### Computed layer spacing and mean nearest-neighbour distance for sheets that contain silicon

For 11 sheets that contain silicon, layer spacing and mean nearest-neighbour distance were calculated with rev-vdW-DF2, using VASP 6.6.1. The results are tabulated below.

```
crystal                   form  layer spacing (Å)  mean nearest-neighbour distance (Å)
Si3C5                 2 layers               5.92                                 1.59
SiC                   2 layers               3.36                                 1.79
Si2SnC3               2 layers               9.68                                 1.84
SiGeSn3C3             2 layers              14.86                                 2.04
SiSnPbC               3 layers               8.50                                 2.21
SiP                   2 layers               6.78                                 2.28
MgSiS3     parallel, S over Si               9.02                                 2.38
Zn3SiSe               3 layers               6.94                                 2.47
SiGe2                 3 layers               5.36                                 2.71
ZnSiTe3               3 layers               9.32                                 2.74
ZrSiTe                2 layers               9.68                                 2.78
```

ZrSiTe has the largest mean nearest-neighbour distance, 2.78 Å. Si3C5 has the smallest, 1.59 Å. No clear link between layer spacing and mean nearest-neighbour distance appears in these data.